Listed below are the surface energy and mean nearest-neighbour distance of 18 films with (110) faces that contain cobalt. None of the values is taken from experiment: each was calculated with PET-OMat-S, with UPET used for the runs.

| crystal | crystal structure | film | surface energy (J/m²) | mean nearest-neighbour distance (Å) |
|---|---|---|---|---|
| CoNi3Si4(110) | Pmc2_1 | 8.5 Å | 1.907 | 2.251 |
| CoNiSi2(110) | Pmm2 | 4.4 Å | 1.160 | 2.309 |
| Fe3Co2Ni(110) | P4/mmm | 4.1 Å | 2.048 | 2.371 |
| Co2Cu(110) | I4/mmm | 7.2 Å | 2.198 | 2.406 |
| ZnFeCo2(110) | P4/mmm | 6.1 Å | 2.027 | 2.421 |
| CoNi(110) | P4/mmm | 8.6 Å | 2.500 | 2.425 |
| CdCoIrSi(110) | P4mm | 4.0 Å | 1.452 | 2.430 |
| FeCo2Ge(110) | Heusler | 6.0 Å | 1.610 | 2.434 |
| Ti3Co2Mo(110) | Fmm2 | 8.6 Å | 2.226 | 2.446 |
| AlCo2Pt(110) | Pmmm | 6.4 Å | 1.482 | 2.463 |
| Al5Co4Pt(110) | P4/mmm | 7.9 Å | 1.942 | 2.466 |
| Al2CoCu(110) | P4/mmm | 6.1 Å | 1.548 | 2.470 |
| Al3CoNiPt(110) | P4mm | 8.1 Å | 1.591 | 2.482 |
| Nb3Co2Mo(110) | Fmm2 | 8.5 Å | 2.510 | 2.502 |
| NbAlCo2(110) | P4/mmm | 5.9 Å | 2.199 | 2.518 |
| GaCo(110) | CsCl type | 4.1 Å | 1.425 | 2.521 |
| ZrCo2Sn(110) | Heusler | 8.8 Å | 1.503 | 2.595 |
| HfCo(110) | CsCl type | 8.8 Å | 1.513 | 2.618 |

When the mean nearest-neighbour distance is compared with the surface energy, no consistent pattern is found for these crystals. Although the mean nearest-neighbour distance is almost equal for FeCo2Ge(110) (2.434 Å) and Ti3Co2Mo(110) (2.446 Å), a clear difference in surface energy is found, 1.610 J/m² compared with 2.226 J/m². The highest surface energy in the table is found for Nb3Co2Mo(110), at 2.510 J/m², and the lowest surface energy for CoNiSi2(110), at 1.160 J/m². If the crystals that contain silicon are taken separately, 3 in number, their mean surface energy is found to be 1.506 J/m², compared with 1.888 J/m² for the remainder.